For each of 17 crystals of space group P-1 that contain nitrogen, we calculated the lattice parameter b and lattice parameter a with PBE, using VASP 6.6.1, and the results are collected in the table below.

| crystal | b (Å) | a (Å) |
|---|---|---|
| Rb3Ag2AuC6N6 | 8.005 | 7.99 |
| Rb3AgAu2C6N6 | 8.001 | 8.00 |
| LaYN2 | 7.227 | 6.25 |
| Sc2Al3GaN6 | 6.767 | 5.23 |
| YAl10InN12 | 6.692 | 5.95 |
| YScN2 | 6.678 | 5.78 |
| YScIn2N4 | 6.646 | 5.80 |
| ScInN2 | 6.518 | 5.67 |
| YSc8InN10 | 6.467 | 5.61 |
| Sc8GaInN10 | 6.404 | 5.52 |
| Sc8AlInN10 | 6.379 | 5.50 |
| Sc8Al2GaInN12 | 6.325 | 6.32 |
| Sc8AlGaN10 | 6.306 | 5.45 |
| YSc4Al4InN10 | 6.190 | 5.43 |
| Sc2AlGaN4 | 6.171 | 5.34 |
| ScAl2Ga2N5 | 6.004 | 5.20 |
| HfNF | 5.612 | 5.57 |

The lattice parameter b ranges from 5.612 Å for HfNF up to 8.005 Å for Rb3Ag2AuC6N6. Crystals with a larger lattice parameter a tend to have a larger lattice parameter b as well, although the trend is not strict. Sc8Al2GaInN12 and Sc2Al3GaN6 are an example that does not fit. Although the lattice parameter a of Sc8Al2GaInN12 is larger (6.32 Å, versus 5.23 Å for Sc2Al3GaN6), its lattice parameter b is smaller (6.325 Å, versus 6.767 Å).

It should be kept in mind that these calculations cannot show whether each crystal can be made. Some exist only on paper.